# Table of Young's modulus and volume per atom for crystals that contain titanium

We calculate the Young's modulus and volume per atom of 17 crystals that contain titanium with LDA in SIESTA, and the table below gives the results.

| crystal | structure | Young's modulus (GPa) | volume per atom (Å³) |
|---|---|---|---|
| HfTiC2 | P4/mmm | 471.63 | 10.970 |
| BaSrTi2O6 | Fm-3m | 315.10 | 11.926 |
| SrCaTi2O6 | Fm-3m | 315.02 | 11.301 |
| Sr2TiIrO6 | P4/mmm | 268.90 | 11.650 |
| SrTiO3 | I4/mcm | 267.16 | 11.505 |
| TiWSi2 | P-6m2 | 232.20 | 14.336 |
| TiNiSn | half-Heusler | 206.68 | 16.491 |
| TiZn3 | Cu3Au type | 155.63 | 13.512 |
| TiZn | CsCl type | 143.13 | 14.140 |
| TiGe | rock salt | 95.02 | 16.532 |
| TiSe2 | Pa-3 | 92.18 | 20.167 |
| TiSe2 | CdI2 type | 82.41 | 20.349 |
| HfTiS4 | P-3m1 | 80.05 | 19.020 |
| TiTeSe | P3m1 | 72.54 | 22.617 |
| TiH2 | I4/mmm | 63.63 | 6.807 |
| TiSnSe2S2 | P2/m | 61.25 | 21.399 |
| TiSnCl6 | Fm-3m | 28.12 | 32.286 |

- The Young's modulus ranges from 28.12 GPa for TiSnCl6 to 471.63 GPa for HfTiC2.
- We see volume per atom and Young's modulus move in opposite directions in most rows: a crystal with a larger volume per atom usually has a lower Young's modulus.
- The tendency does not hold for TiWSi2 and TiH2. Although TiWSi2 has the larger volume per atom of the two, 14.336 Å³ against 6.807 Å³, its Young's modulus of 232.20 GPa is higher than the 63.63 GPa of TiH2.
- Among the crystals that contain strontium, 4 in all, the mean Young's modulus is 291.55 GPa. For the rest it is 137.27 GPa.